The table lists 12 crystals that contain niobium. For each one it gives the mean nearest-neighbour distance and product of resistivity and mean free path. All values were calculated with PBEsol in the unnamed plane-wave code.

```
crystal,mean nearest-neighbour distance (Å),resistivity × mean free path (×10⁻¹⁶ Ω m²)
Nb3In (P4/mmm),2.848,14.6
TiTaNb2 (P4mm),2.813,4.8
NbRh (P4/mmm),2.769,5.6
NbW (Cmme),2.733,7.4
NbPtRu2 (P4/mmm),2.731,7.9
HfNbSi2 (P4/mmm),2.595,12.0
NbNi3 (I4/mmm),2.540,13.2
NbVC2 (R-3m),2.126,9.1
Ta2NbCN2 (Amm2),2.090,19.2
TaNbC2 (P-4m2),2.075,10.1
TiNbVN3 (I4mm),2.060,5.4
NbH2 (fluorite),1.956,8.1
```

The mean nearest-neighbour distance does not tell you much about the product of resistivity and mean free path here. We see no clear trend. Compare Ta2NbCN2 and TiNbVN3. The mean nearest-neighbour distance is nearly equal (2.090 Å and 2.060 Å). The product of resistivity and mean free path, however, is 19.2 ×10⁻¹⁶ Ω m² and 5.4 ×10⁻¹⁶ Ω m².